Work function, surface energy and mean nearest-neighbour distance of films that contain boron

For this exercise we computed the work function, surface energy and mean nearest-neighbour distance of 15 films that contain boron with PBEsol, using GPAW, and collected the results in the following table.

| crystal | crystal structure | film | work function (eV) | surface energy (J/m²) | mean nearest-neighbour distance (Å) |
|---|---|---|---|---|---|
| ScBSe3(100) | I-4m2 | 7.2 Å | 5.596 | 0.386 | 2.20 |
| ScVB2(100) | Pmn2_1 | 6.1 Å | 3.683 | 2.791 | 1.99 |
| GaBSbAs(11-20) | R3m | 5.8 Å | 4.984 | 0.850 | 2.20 |
| YB2C2(101) | P4/mbm | 5.8 Å | 3.509 | 2.148 | 1.68 |
| RhB(10-10) | NiAs type | 11.6 Å | 4.474 | 2.703 | 2.08 |
| TaB(001) | Cmcm | 7.9 Å | 3.734 | 3.815 | 2.07 |
| LaB6(111) | Pm-3m | 11.9 Å | 4.053 | 1.802 | 1.83 |
| Ru2B3(10-10) | P6_3/mmc | 5.0 Å | 5.167 | 2.887 | 1.97 |
| BaB6(110) | Pm-3m | 9.0 Å | 4.585 | 2.804 | 1.89 |
| B2SbAs(11-20) | R3m | 5.3 Å | 5.375 | 1.394 | 2.07 |
| TaB2(11-20) | P6/mmm | 6.2 Å | 4.880 | 2.716 | 1.97 |
| CoB(001) | Pnma | 3.9 Å | 5.336 | 3.493 | 1.86 |
| YB2(11-20) | P6/mmm | 6.5 Å | 3.106 | 2.330 | 2.00 |
| W2B(101) | I4/mcm | 5.4 Å | 4.372 | 3.710 | 2.29 |
| MoB4(110) | Immm | 5.1 Å | 5.030 | 2.317 | 1.81 |

Knowing the work function of a crystal here tells you little about its surface energy, since the two show no clear connection. Compare GaBSbAs(11-20) and MoB4(110): their work function is almost the same (4.984 eV and 5.030 eV), but their surface energy clearly differs, 0.850 J/m² against 2.317 J/m². The work function ranges from 3.106 eV for YB2(11-20) up to 5.596 eV for ScBSe3(100).